The table lists the ionisation energy, energy above the bulk, mean nearest-neighbour distance and band gap of 6 single layers, calculated with PBE+D3(BJ) in the unnamed plane-wave code.

```
crystal     ionisation energy (eV)  energy above the bulk (J/m²)  mean nearest-neighbour distance (Å)  band gap (eV)
As                             5.3                          0.62                                 2.49           1.54
ZrHf2Se6                       5.5                          0.43                                 2.68           0.45
MgSbSe3                        5.9                          0.36                                 2.56           1.05
Bi2TeSe2                       5.9                          0.42                                 2.94           1.18
PtSnS4                         6.1                          0.42                                 2.43           1.22
Li3AlGa2S6                     7.0                          0.34                                 2.33           2.75
```

As a rule, where the energy above the bulk is higher, the ionisation energy is lower. Compare PtSnS4 with MgSbSe3: energy above the bulk 0.42 J/m² against 0.36 J/m², ionisation energy 6.1 eV against 5.9 eV. The energy above the bulk of PtSnS4 is higher, and still its ionisation energy is higher. The highest ionisation energy in the table belongs to Li3AlGa2S6, 7.0 eV, the lowest to As, 5.3 eV.